Films with (110) faces and their minimum direct gap, ionisation energy and electron affinity

This table contains 12 films with (110) faces. Their minimum direct gap, ionisation energy and electron affinity were computed with HSE06 in VASP. The geometries were taken from an earlier relaxation with PBEsol.

```
crystal       crystal structure                     film  minimum direct gap (eV)  ionisation energy (eV)  electron affinity (eV)
ZnSe(110)           zinc blende                   10.0 Å                    2.943                    6.29                     3.3
MgGeAs2(110)              I-42d                   10.6 Å                    1.577                    5.64                     4.1
CdTe(110)           zinc blende                   13.9 Å                    2.066                    5.72                     3.7
GaN(110)                      –   8 Å, Ga at the surface                    0.463                    5.03                     4.8
PbCl2(110)             fluorite                    7.3 Å                    4.237                    7.15                     3.0
InCuTe2(110)              I-42d                    8.7 Å                    1.552                    5.25                     3.7
SiGe(110)           zinc blende          3.9 Å, H-capped                    2.916                    5.45                     2.5
AlSb(110)           zinc blende                    4.4 Å                    2.240                    5.59                     3.6
K2AgF3(110)                   –  11 Å, Ag at the surface                    4.428                    7.57                     3.7
GaSb(110)           zinc blende                    6.5 Å                    1.069                    4.89                     4.5
InAs(110)           zinc blende                    6.5 Å                    1.518                    5.27                     4.3
Ba2PtH6(110)               Cmce                   10.9 Å                    2.931                    4.31                     1.4
```

Values of ionisation energy extend from 4.31 eV, calculated for Ba2PtH6(110), up to 7.57 eV, calculated for K2AgF3(110). A general tendency is observed for the ionisation energy and the minimum direct gap to rise together. An exception is formed by MgGeAs2(110) and Ba2PtH6(110): MgGeAs2(110) has the higher ionisation energy (5.64 eV against 4.31 eV), yet its minimum direct gap is smaller (1.577 eV against 2.931 eV).